## Crystals of space group Pmm2 that contain gold: shear modulus and lattice parameter a

This table holds calculated shear modulus and lattice parameter a for 10 crystals of space group Pmm2 that contain gold. The method is EAM, and the program is LAMMPS.

| crystal | shear modulus (GPa) | a (Å) |
|---|---|---|
| Ag7Au | 31.4 | 2.87 |
| Cu2AgAu | 33.1 | 2.76 |
| Cu4AuPd3 | 36.4 | 3.81 |
| Ni2AgAu | 36.7 | 2.74 |
| CoAgAu2 | 37.4 | 2.80 |
| Ag2AuPd | 38.1 | 2.82 |
| FeCoAu | 43.7 | 2.69 |
| AgAuPt2 | 48.3 | 2.76 |
| Fe2Ni2AuPt3 | 51.9 | 3.74 |
| FeCo2Ni4Au | 56.1 | 3.64 |

Here shear modulus says little about lattice parameter a. The largest lattice parameter a belongs to Cu4AuPd3 (3.81 Å), the smallest to FeCoAu (2.69 Å).